## The c-axis product of resistivity and mean free path and mean nearest-neighbour distance of crystals of two elements

For 8 crystals of two elements, the c-axis product of resistivity and mean free path and mean nearest-neighbour distance were calculated with PBEsol in VASP 6.6.1, and the results are collected in the following table.

| crystal | structure | c-axis product of resistivity and mean free path (×10⁻¹⁶ Ω m²) | mean nearest-neighbour distance (Å) |
|---|---|---|---|
| TaPt | P4/nmm | 19.327 | 2.685 |
| YB2 | P6/mmm | 14.105 | 2.156 |
| Ti2W3 | I4/mmm | 12.114 | 2.704 |
| In2Tl | P6/mmm | 10.240 | 3.152 |
| Mg5Zn | P-62m | 9.603 | 3.018 |
| CoPt | R-3m | 8.965 | 2.622 |
| TaNb | P4/mmm | 5.564 | 2.834 |
| NiRu2 | P6_3/mmc | 5.421 | 2.551 |

At one end of the range lies In2Tl, with a mean nearest-neighbour distance of 3.152 Å, and at the other end lies YB2, with a mean nearest-neighbour distance of 2.156 Å. For these crystals, knowledge of the mean nearest-neighbour distance gives no clear indication of the c-axis product of resistivity and mean free path. Although TaPt and Ti2W3 hardly differ in the mean nearest-neighbour distance, at 2.685 Å and 2.704 Å, a clear difference is seen in the c-axis product of resistivity and mean free path, at 19.327 ×10⁻¹⁶ Ω m² and 12.114 ×10⁻¹⁶ Ω m².